This screening covers 8 point defects in crystals that contain magnesium. For each crystal, the change in volume per atom, distance to the site's neighbours and substitution energy were computed at the PET-OMat-S level using UPET.

| crystal | crystal structure | defect | change in volume (%) | mean distance to neighbours (Å) | substitution energy (eV) |
|---|---|---|---|---|---|
| Mg2ZnAuSn2 | R3m | Mn-doped, cell of 24 atoms | -1.3 | 2.7399 | 0.85 |
| MgAg | P4/mmm | Pt-doped, +1.5% biaxial strain in the (001) plane, cell of 32 atoms | -0.7 | 3.0431 | -1.22 |
| MgZn2CdO4 | Amm2 | Ag-doped, cell of 32 atoms | -0.7 | 2.2531 | 2.50 |
| MgS | NiAs type | Li-doped, cell of 36 atoms | -0.6 | 2.6230 | 0.28 |
| Li2MgSi | P-43m | Zn-doped, cell of 32 atoms | 0.3 | 2.6052 | 0.73 |
| MgCu4Sn | F-43m | Sb-doped, cell of 24 atoms | 0.5 | 2.9858 | 0.32 |
| MgHgSe2 | R3m | Br-doped, cell of 28 atoms | 2.1 | 2.9659 | -0.20 |
| RbMgBO3 | P6_3/mmc | Ge-doped, cell of 36 atoms | 6.4 | 1.8127 | 3.79 |

Of all crystals listed, Ge-doped RbMgBO3 has the highest substitution energy (3.79 eV). Pt-doped MgAg has the lowest substitution energy (-1.22 eV). In this table, the substitution energy mostly falls as the distance to the site's neighbours rises. A few crystals may depart from this. Compare Mn-doped Mg2ZnAuSn2 with Li-doped MgS. The distance to the site's neighbours is 2.7399 Å for Mn-doped Mg2ZnAuSn2 and 2.6230 Å for Li-doped MgS. The substitution energy, however, is 0.85 eV for Mn-doped Mg2ZnAuSn2 and 0.28 eV for Li-doped MgS, so that of Mn-doped Mg2ZnAuSn2 is higher.

The defects considered here carry no charge. Atoms removed or added are exchanged with the pure elements.